Here we look at 16 crystals that contain oxygen. Their mean nearest-neighbour distance and bulk modulus, given in the table, come from calculations with SevenNet-l3i5+D3(BJ) carried out in SevenNet.

| crystal | structure | mean nearest-neighbour distance (Å) | bulk modulus (GPa) |
|---|---|---|---|
| LaYI2O2 | Imma | 2.65 | 30.5 |
| LuYO3 | P3m1 | 2.24 | 148.1 |
| KAuO2 | P2_1/c | 2.18 | 58.0 |
| La5AlO9 | R3 | 2.17 | 101.2 |
| ZnSn2O3 | Cmm2 | 2.09 | 30.2 |
| BaTa2O6 | Pbam | 2.03 | 128.2 |
| Cd4SiGeO8 | P2/m | 1.99 | 172.5 |
| ScGa2InO6 | R3 | 1.98 | 167.1 |
| Mg2HfTiO6 | R3 | 1.97 | 157.2 |
| TiSnO3 | P4mm | 1.96 | 68.2 |
| Y2HfTiO7 | Cm | 1.95 | 112.2 |
| Ca4Al6SO12 | I-43m | 1.89 | 92.0 |
| Al4GeO8 | C2/m | 1.80 | 172.8 |
| Sc2AsPO8 | I-4m2 | 1.72 | 158.9 |
| AlNO4 | I-4 | 1.45 | 50.1 |
| SnC3O8 | C2 | 1.43 | 96.5 |

- Of all the crystals in the table, LaYI2O2 has the largest mean nearest-neighbour distance, 2.65 Å, and SnC3O8 the smallest, 1.43 Å.
- No clear connection between the bulk modulus and the mean nearest-neighbour distance can be read from these values.
- The crystals LaYI2O2 and ZnSn2O3 have nearly the same bulk modulus, 30.5 GPa and 30.2 GPa, yet their mean nearest-neighbour distance differs clearly: 2.65 Å against 2.09 Å.

Whether every crystal in the list can be made is not something these calculations reveal, and some of them exist only on paper.